Crystals of space group Pm: shear modulus and entropy at 298 K

For 9 crystals of space group Pm, the following table gives the shear modulus and entropy at 298 K as calculated with PBEsol in VASP.

| crystal | shear modulus (GPa) | entropy at 298 K (J/(K·mol of atoms)) |
|---|---|---|
| Al3InN4 | 96.16 | 13 |
| Al3InP4 | 40.44 | 24 |
| Al3GaSb4 | 28.70 | 35 |
| Al3InAs4 | 34.54 | 30 |
| SrCa3Br2N2 | 35.48 | 31 |
| GaAl3As4 | 38.98 | 29 |
| Ba3SrBr2N2 | 20.76 | 42 |
| Fe2SeS3 | 125.64 | 19 |
| Fe2Se3S | 108.18 | 23 |

- Of all the crystals in the table, Fe2SeS3 has the highest shear modulus at 125.64 GPa, while Ba3SrBr2N2 has the lowest shear modulus at 20.76 GPa.
- If you sort the crystals by shear modulus, the entropy at 298 K generally falls as you go, if not at every single step.
- Not every crystal fits, though. SrCa3Br2N2 has a higher shear modulus than Al3InAs4 (35.48 GPa against 34.54 GPa), yet a higher entropy at 298 K (31 J/(K·mol of atoms) against 30 J/(K·mol of atoms)).
- The series Al3InN4 96.16 GPa, Al3InP4 40.44 GPa, Al3InAs4 34.54 GPa changes only one element, each time to the next one down the group, and the shear modulus goes down every time.